Table of formation energy and net spin moment per atom for crystals of space group P4mm

This table covers 12 crystals of space group P4mm. For each of them it gives the formation energy and net spin moment per atom. The values come from PBEsol calculations run in the unnamed plane-wave code.

| crystal | formation energy (eV/atom) | net moment per atom (μB) |
|---|---|---|
| Co2NiCu8Ag4Rh | 0.2251 | 0.19 |
| Co3Ag3Sb2 | 0.1612 | 0.47 |
| AlGaCo2Cu2Ru2 | -0.0150 | 0.42 |
| Fe5Ni2Pd2Pt | -0.0444 | 1.63 |
| CoNiPd2Pt2 | -0.0445 | 0.70 |
| Cd2Co3Ni3N2 | -0.1008 | 0.34 |
| FeCoPt6 | -0.1099 | 0.00 |
| V2Mn2SiGe | -0.2729 | 0.49 |
| Ni2Ru2SiGe | -0.2917 | 0.23 |
| Al3CoNiRh | -0.7751 | 0.07 |
| Mg2MnZnO4 | -2.0041 | 0.59 |
| KLaTaFeO6 | -2.5627 | 0.34 |

The net spin moments per atom and the formation energies of these crystals appear unrelated. The highest formation energy in the table belongs to Co2NiCu8Ag4Rh, with 0.2251 eV/atom. The lowest belongs to KLaTaFeO6, with -2.5627 eV/atom. The results do not establish that all of these crystals can be made. Several may exist only on paper.